Set: 11 films with (001) faces. Quantities: mean nearest-neighbour distance, ionisation energy and electron affinity. Source: r2SCAN+rVV10 calculations in the unnamed plane-wave code.

\begin{tabular}{lrrrrr}
\hline
crystal & crystal structure & film & mean nearest-neighbour distance (Å) & ionisation energy (eV) & electron affinity (eV) \\
\hline
SrGeF6(001) & Fm-3m & 12.6 Å & 1.864 & 9.202 & 2.4 \\
PbS(001) & rock salt & 12.1 Å & 2.713 & 4.636 & 2.9 \\
BaMoO4(001) & I4\_1/a & 6.3 Å & 1.923 & 6.955 & 2.5 \\
NbNiO4(001) & P2/c & 9.9 Å & 1.858 & 7.574 & 7.0 \\
MgNb2S4(001) & Pnnm & 8.4 Å & 2.427 & 4.367 & 4.2 \\
ZnMoO4(001) & P2/c & 7.3 Å & 1.819 & 7.910 & 5.3 \\
MoPbO4(001) & I4\_1/a & 9.0 Å & 1.899 & 7.089 & 4.4 \\
CdO(001) & rock salt & 4.7 Å & 2.335 & 5.011 & 4.6 \\
TaInO4(001) & P2/c & 10.3 Å & 1.935 & 7.051 & 3.7 \\
TiO2(001) & I4\_1/amd & 21.5 Å & 1.929 & 6.467 & 4.7 \\
NaMgF3(001) & Pnma & 5.4 Å & 1.985 & 8.184 & 1.7 \\
\hline
\end{tabular}

Of all entries, PbS(001) shows the largest mean nearest-neighbour distance, 2.713 Å. At the other end is ZnMoO4(001), with 1.819 Å. A larger mean nearest-neighbour distance usually goes with a lower ionisation energy in this table. Compare NaMgF3(001) and BaMoO4(001). NaMgF3(001) has the larger mean nearest-neighbour distance, 1.985 Å against 1.923 Å. Its ionisation energy, 8.184 eV, is still higher than the 6.955 eV of BaMoO4(001). SrGeF6(001) and MoPbO4(001) nearly match in mean nearest-neighbour distance (1.864 Å, 1.899 Å). In ionisation energy they are well apart (9.202 eV, 7.089 eV).